**Calculated maximum shift of a host atom, outward shift of the neighbours and density of states near the Fermi level for point defects in crystals that contain titanium**

The table below lists the maximum shift of a host atom, outward shift of the neighbours and density of states near the Fermi level of 9 point defects in crystals that contain titanium, calculated with r2SCAN in the unnamed plane-wave code.

| crystal | crystal structure | defect | max. shift of a host atom (Å) | mean outward shift of neighbours (Å) | DOS within 0.4 eV of the Fermi level (states/eV per atom) |
|---|---|---|---|---|---|
| TiCoSi | P-62m | Ti vacancy, cell of 26 atoms | 0.4 | −0.034 | 0.6 |
| Ti4Si3Ge | P2/m | Ti vacancy (site 1 of 2), cell of 31 atoms | 0.2 | −0.070 | 0.6 |
| HfTi2CN2 | I4/mmm | Ti vacancy, cell of 29 atoms | 0.2 | 0.126 | 0.3 |
| TiMo | Cmmm | Mo vacancy, cell of 31 atoms | 0.2 | −0.018 | 1.1 |
| ZrHfTi2N4 | C2/m | N vacancy (next to 2 Hf, 3 Ti and 1 Zr), cell of 31 atoms | 0.1 | 0.064 | 0.4 |
| Ti3Ta3Al2C4 | P-3m1 | C vacancy (site 1 of 2), cell of 47 atoms | 0.1 | 0.053 | 0.4 |
| ZrTiSi2 | Pmc2_1 | Zr-on-Ti antisite, cell of 32 atoms | 0.1 | 0.046 | 0.3 |
| TiAl2 | Cmmm | Al vacancy (site 3 of 3), cell of 35 atoms | 0.1 | −0.005 | 0.5 |
| TiB2 | P6/mmm | B vacancy, cell of 23 atoms | 0.0 | 0.024 | 0.2 |

On the whole, the outward shift of the neighbours tended to be smaller where the density of states near the Fermi level was higher. An exception to this was found in the N vacancy in ZrHfTi2N4 compared with the B vacancy in TiB2: 0.4 states/eV per atom against 0.2 states/eV per atom for the density of states near the Fermi level, which is higher for the N vacancy in ZrHfTi2N4, but 0.064 Å against 0.024 Å for the outward shift of the neighbours, which is larger for the N vacancy in ZrHfTi2N4. The Mo vacancy in TiMo came out with the highest density of states near the Fermi level, 1.1 states/eV per atom, while the B vacancy in TiB2 had the lowest density of states near the Fermi level, 0.2 states/eV per atom.